## Density and lattice parameter a results for crystals of space group Pm-3

For 17 crystals of space group Pm-3, the density and lattice parameter a were calculated at the PET-OMat-S level in UPET. The results are tabulated below. Unlike the other columns, the mean atomic mass came directly from the composition.

| crystal | density (g/cm³) | a (Å) | mean atomic mass (u) |
|---|---|---|---|
| CoIrW6 | 18.2 | 4.9777 | 169.27 |
| ZnNiW6 | 16.6 | 4.9675 | 153.39 |
| AlGaW6 | 15.9 | 5.0034 | 149.97 |
| Ta6GeSn | 14.6 | 5.2567 | 159.63 |
| Ta6AlGa | 14.0 | 5.2005 | 147.80 |
| CoIrMo6 | 11.4 | 4.9337 | 103.36 |
| Nb6CoRh | 8.8 | 5.1357 | 89.91 |
| Nb6InSn | 8.7 | 5.3336 | 98.87 |
| TiAlMo6 | 8.6 | 5.0042 | 81.32 |
| Nb6InCd | 8.6 | 5.3294 | 98.08 |
| Nb6GaSn | 8.5 | 5.2648 | 93.23 |
| Nb6ZnNi | 8.3 | 5.1446 | 85.19 |
| Nb6AlGa | 7.7 | 5.2023 | 81.77 |
| V6SnSb | 7.5 | 4.9494 | 68.27 |
| V6CoNi | 7.0 | 4.6564 | 52.91 |
| Zr6ZnNi | 6.9 | 5.4516 | 83.93 |
| V6AlSb | 6.5 | 4.8828 | 56.80 |

The largest lattice parameter a in the table belonged to Zr6ZnNi, at 5.4516 Å, and the smallest to V6CoNi, at 4.6564 Å. The mean atomic mass did not follow the lattice parameter a in any evident way. The lattice parameter a of Ta6GeSn (5.2567 Å) was close to that of Nb6GaSn (5.2648 Å), while the mean atomic mass differed markedly, at 159.63 u and 93.23 u.